For 6 crystals of space group Cm that contain nitrogen, the band gaps given below were calculated with PW91 using FLEUR. Each crystal structure had been relaxed with PBE beforehand. The formula alone fixes the mean atomic mass, so this column is not a calculated result.

```
crystal     mean atomic mass (u)  band gap (eV)
ScAl2GaN4                   28.1          2.924
ScAl2InN4                   33.7          2.179
Sc2AlInN4                   36.0          1.325
AlGa3In2N6                  45.8          0.997
Ti3Mo5CN7                   45.8          0.000
Ta5NbN6                     90.1          0.000
```

Of the crystals listed, 3 contain scandium. Their mean band gap is 2.143 eV, compared with 0.332 eV for the others. The band gap and the mean atomic mass tend to move in opposite directions: a larger band gap usually means a lower mean atomic mass.